Computed volume per atom, density and shortest interatomic distance for crystals that contain tungsten

Using PBEsol in the unnamed code, we calculated the volume per atom, density and shortest interatomic distance of 15 crystals that contain tungsten, and the results are listed below. Unlike the other columns, the mean atomic mass comes straight from the formula rather than from the calculations.

```
crystal         structure  volume per atom (Å³)  density (g/cm³)  shortest distance (Å)  mean atomic mass (u)
WB2              P6_3/mmc                   9.1            12.55                   1.73                    68
W3N4                Pm-3m                  10.4            13.82                   2.09                    87
AlWB                 Cmcm                  11.5            10.68                   1.82                    74
NaWO3    cubic perovskite                  11.6             7.27                   1.94                    51
W2C                  Pbcn                  12.3            17.09                   2.10                   127
LaWN3                Amm2                  12.7             9.54                   1.84                    73
WSi2                 Fddd                  13.3             9.97                   2.58                    80
WO3                P4/nmm                  13.9             6.93                   1.75                    58
W5Si3              I4/mcm                  14.2            14.68                   2.46                   125
Al5W               P6_322                  15.2             5.82                   2.73                    53
Al12W                Im-3                  16.5             3.94                   2.71                    39
WS2          2H-MoS2 type                  16.5             8.33                   2.39                    83
WGe             rock salt                  16.6            12.86                   2.55                   128
WSe2         2H-MoS2 type                  18.7            10.12                   2.51                   114
WTe2             P4_2/mnm                  25.9             9.37                   2.66                   146
```

The largest shortest interatomic distance in the table belongs to Al5W (2.73 Å). The smallest shortest interatomic distance belongs to WB2 (1.73 Å). A larger shortest interatomic distance mostly comes with a larger volume per atom in this table, though not in every case. Counterexample: W3N4, shortest interatomic distance 2.09 Å, volume per atom 10.4 Å³, against WO3, shortest interatomic distance 1.75 Å, volume per atom 13.9 Å³. The shortest interatomic distance is larger for W3N4, the volume per atom smaller.